# Overview of density and volume per atom in crystals of three elements

The values of density and volume per atom shown here for 11 crystals of three elements come from rev-vdW-DF2 calculations carried out in VASP.

| crystal | structure | density (g/cm³) | volume per atom (Å³) |
|---|---|---|---|
| CrSiS3 | R-3 | 3.15 | 18.56 |
| Si2SnC3 | Imm2 | 4.09 | 14.28 |
| Co3Ag2F8 | R-3m | 4.91 | 14.15 |
| Ga2BiBr | R3m | 5.32 | 33.44 |
| BSbN2 | R3m | 6.18 | 10.78 |
| Ga2Ge2Te5 | P-3m1 | 6.27 | 27.16 |
| Mo4Se7S | P3m1 | 6.65 | 20.15 |
| InAgO | Pma2 | 6.92 | 19.11 |
| ZnPb2Se3 | I4/mmm | 7.48 | 26.53 |
| Ni11Ge2Se4 | P4mm | 7.80 | 13.85 |
| PdPtSe4 | P2/m | 8.45 | 20.23 |

Knowing the volume per atom of a crystal in this table tells one little about its density. Density is the mean atomic mass divided by the volume per atom. With the mass in u and the volume in Å³, multiplying by 1.6605 gives g/cm³. PdPtSe4 has the highest density in the table, at 8.45 g/cm³, while CrSiS3 has the lowest density, at 3.15 g/cm³. Of the crystals in the table, 4 contain selenium. Their mean density is 7.59 g/cm³, while that of the others is 5.26 g/cm³.